Results for films with (111) faces: surface energy, mean nearest-neighbour distance and work function

Listed below are 8 films with (111) faces with their surface energy, mean nearest-neighbour distance and work function. All values were calculated with r2SCAN in the unnamed code.

| crystal | crystal structure | film | surface energy (J/m²) | mean nearest-neighbour distance (Å) | work function (eV) |
|---|---|---|---|---|---|
| TaCo3(111) | Cu3Au type | 4.1 Å | 2.98 | 2.42 | 4.767 |
| Sc6In2O(111) | Fm-3m | 10.3 Å | 1.30 | 2.43 | 3.897 |
| TiPt3(111) | Cu3Au type | 13.5 Å | 1.84 | 2.66 | 5.277 |
| Ir(111) | fcc | 6.6 Å | 2.52 | 2.67 | 5.360 |
| PdTe2(111) | Pa-3 | 11.4 Å | 0.51 | 2.69 | 5.138 |
| Rb2SbCl6(111) | Fm-3m | 11.7 Å | 0.08 | 2.74 | 5.281 |
| CeAl3(111) | Cu3Au type | 19.9 Å | 1.22 | 2.96 | 3.379 |
| Th3Y(111) | Cu3Au type | 8.6 Å | 1.05 | 3.49 | 3.671 |

Where the surface energy is higher, the mean nearest-neighbour distance is mostly smaller. Against this tendency, Ir(111) has a higher surface energy than Sc6In2O(111) (2.52 J/m² against 1.30 J/m²) and still a larger mean nearest-neighbour distance (2.67 Å against 2.43 Å). The surface energy is highest for TaCo3(111) (2.98 J/m²) and lowest for Rb2SbCl6(111) (0.08 J/m²).